The table gives density and elastic constant C13 of 6 crystals of space group R3. These are calculated values, obtained with r2SCAN in the unnamed code.

```
crystal,density (g/cm³),C13 (GPa)
GaIn6P7,4.65,38.1
GaIn6As7,5.52,32.4
GaIn6Sb7,5.58,24.0
CdSbO3,6.93,76.6
Cd2BiSbO6,7.92,80.1
CdBiO3,8.51,77.8
```

Sorting by density roughly sorts by elastic constant C13 too. A higher density mostly means a higher elastic constant C13. GaIn6Sb7 and GaIn6P7 do not fit. With 5.58 g/cm³ against 4.65 g/cm³, GaIn6Sb7 has the higher density. Its elastic constant C13, 24.0 GPa, is nonetheless lower than that of GaIn6P7, 38.1 GPa. CdBiO3 has the highest density in the table, at 8.51 g/cm³. GaIn6P7 has the lowest, at 4.65 g/cm³.